The table lists 10 crystals that contain nitrogen. For each one it gives the formation energy and minimum direct gap. All values were calculated with rev-vdW-DF2 in CP2K.

| crystal | formation energy (eV/atom) | minimum direct gap (eV) |
|---|---|---|
| SiGe4PbN8 (C2/m) | 0.079 | 0.5 |
| GaInN2 (Pmmn) | -0.074 | 0.3 |
| Mg2SbN3 (Cmc2_1) | -0.395 | 1.3 |
| YAlBN3 (P3m1) | -0.673 | 1.0 |
| YAl2In3N6 (Cm) | -0.761 | 0.9 |
| YAl2Ga3N6 (Cm) | -1.026 | 2.1 |
| Sc2Al2GaN5 (C2/m) | -1.420 | 1.6 |
| YAlN2 (R-3m) | -1.489 | 2.1 |
| YSc2Al2N5 (C2/m) | -1.699 | 1.6 |
| ScAlN2 (R-3m) | -1.760 | 2.6 |

As a rule, a larger minimum direct gap comes with a lower formation energy. There may be exceptions. The trend is not strict. For Mg2SbN3 the minimum direct gap is 1.3 eV, for YAl2In3N6 it is 0.9 eV. So Mg2SbN3 has the larger minimum direct gap. But the formation energy of Mg2SbN3 (-0.395 eV/atom) is higher than that of YAl2In3N6 (-0.761 eV/atom). There is a further exception. YAl2Ga3N6 has a larger minimum direct gap than YSc2Al2N5, 2.1 eV against 1.6 eV. Its formation energy, however, is higher. The values are -1.026 eV/atom for YAl2Ga3N6 and -1.699 eV/atom for YSc2Al2N5. Of the crystals listed, 7 contain aluminium. Their minimum direct gap averages 1.7 eV, against 0.7 eV for the others.